### Computed surface energy and mean nearest-neighbour distance for a set of films with (001) faces

This data set lists the surface energy and mean nearest-neighbour distance of 7 films with (001) faces, all calculated with PET-OMat-S in UPET.

| crystal | crystal structure | film | surface energy (J/m²) | mean nearest-neighbour distance (Å) |
|---|---|---|---|---|
| CdSb(001) | Pbca | 8.7 Å | 0.23 | 2.83 |
| Co2MoB4(001) | Immm | 6.2 Å | 2.30 | 1.93 |
| Mn2Ru3(001) | Immm | 19.9 Å | 2.72 | 2.57 |
| In(001) | bcc | 9.5 Å | 0.37 | 3.23 |
| NiRuSiGe(001) | P2_1 | 14.1 Å | 1.49 | 2.38 |
| MgS(001) | rock salt | 12.9 Å | 0.39 | 2.57 |
| PtBi2(001) | Pa-3 | 13.7 Å | 0.39 | 2.78 |

As a rule, though not without exceptions, the crystals whose mean nearest-neighbour distance is larger are those whose surface energy is lower. Set against NiRuSiGe(001), Mn2Ru3(001) breaks the pattern: with 2.57 Å its mean nearest-neighbour distance is larger than the 2.38 Å of NiRuSiGe(001), but with 2.72 J/m² its surface energy is higher than the 1.49 J/m² of NiRuSiGe(001). Among the crystals listed, the largest mean nearest-neighbour distance belongs to In(001) (3.23 Å) and the smallest mean nearest-neighbour distance to Co2MoB4(001) (1.93 Å).